Using r2SCAN in VASP, the density of states near the Fermi level, volume per atom and Fermi velocity were calculated for 13 crystals that contain silver, and these values make up the table below. The mean atomic mass is included for comparison, and it is obtained from the chemical formula rather than from the calculations.

| crystal | structure | mean atomic mass (u) | DOS within 0.2 eV of the Fermi level (states/eV per atom) | volume per atom (Å³) | mean Fermi velocity (×10⁵ m/s) |
|---|---|---|---|---|---|
| TaAgW2 | Cmm2 | 164 | 0.55 | 16.706 | 5.058 |
| AgBi | rock salt | 158 | 0.49 | 25.709 | 11.666 |
| CdAg | Fd-3m | 110 | 0.25 | 18.878 | 15.262 |
| AgMo | WC type | 102 | 0.71 | 16.298 | 6.236 |
| NbAg | P4/nmm | 100 | 0.74 | 17.714 | 4.252 |
| InNiAg2 | P3m1 | 97 | 0.51 | 16.974 | 5.767 |
| ZnAg3 | Cu3Au type | 97 | 0.26 | 16.519 | 13.115 |
| AgSbSe2 | P4/mmm | 97 | 0.27 | 23.514 | 4.011 |
| ZnAg | Fd-3m | 87 | 0.24 | 15.765 | 14.767 |
| CuAg | P4/mmm | 86 | 0.28 | 14.443 | 10.424 |
| Cu2Ag | P-3m1 | 78 | 0.28 | 13.619 | 11.719 |
| AlAg | Cmmm | 67 | 0.25 | 16.741 | 10.943 |
| AlCuAg | P3m1 | 66 | 0.29 | 14.764 | 9.601 |

There is a tendency in the table for a higher Fermi velocity to go together with a lower density of states near the Fermi level, even if not every crystal fits it. One exception can be seen when comparing AgBi with AgSbSe2. Although AgBi has the higher Fermi velocity (11.666 ×10⁵ m/s against 4.011 ×10⁵ m/s), its density of states near the Fermi level of 0.49 states/eV per atom is higher than that of AgSbSe2, which is 0.27 states/eV per atom. In terms of Fermi velocity, AgBi and Cu2Ag are almost the same (11.666 ×10⁵ m/s against 11.719 ×10⁵ m/s), whereas their density of states near the Fermi level is clearly different (0.49 states/eV per atom against 0.28 states/eV per atom).